A table of formation energy, mean nearest-neighbour distance and density for crystals that contain barium

For this exercise we take 11 crystals that contain barium and tabulate their formation energy, mean nearest-neighbour distance and density, values that were calculated with PBE using VASP. The mean atomic mass is fixed by the formula, so it is not among the calculated results.

| crystal | structure | mean atomic mass (u) | formation energy (eV/atom) | mean nearest-neighbour distance (Å) | density (g/cm³) |
|---|---|---|---|---|---|
| Ba3Mg2Hf3Bi10 | Amm2 | 171 | -0.24 | 3.117 | 9.2 |
| Ba4PbO5 | I4/mmm | 84 | -2.18 | 2.699 | 6.5 |
| Ba3PbO | Pm-3m | 127 | -1.36 | 3.006 | 6.2 |
| BaNi2AsP | Cmme | 72 | -0.73 | 2.500 | 6.1 |
| BaO | P4/nmm | 77 | -2.45 | 2.583 | 5.8 |
| Ba3InCdSb4 | Cm | 125 | -0.75 | 3.183 | 5.7 |
| BaCaLaAsO6 | F-43m | 49 | -2.44 | 2.137 | 5.5 |
| BaSiN2 | Cmce | 48 | -1.13 | 2.019 | 5.1 |
| BaC8 | Fddd | 26 | -0.20 | 1.611 | 3.5 |
| CsBaI2Cl | P4/mmm | 112 | -1.94 | 3.472 | 3.3 |
| BaSrCl4 | P4/mmm | 61 | -2.56 | 3.096 | 3.2 |

The mean nearest-neighbour distance ranges from 1.611 Å for BaC8 up to 3.472 Å for CsBaI2Cl. As a rule, though not without exceptions, a higher mean atomic mass goes together with a larger mean nearest-neighbour distance in this table. One exception is Ba3Mg2Hf3Bi10 compared with CsBaI2Cl. Its mean atomic mass of 171 u exceeds the 112 u of CsBaI2Cl, while its mean nearest-neighbour distance of 3.117 Å is smaller than the 3.472 Å of CsBaI2Cl. The same kind of reversal occurs for Ba4PbO5 relative to BaSrCl4. Here Ba4PbO5 is the crystal with the higher mean atomic mass, 84 u as opposed to 61 u, while its mean nearest-neighbour distance turns out to be smaller than that of BaSrCl4 (2.699 Å against 3.096 Å).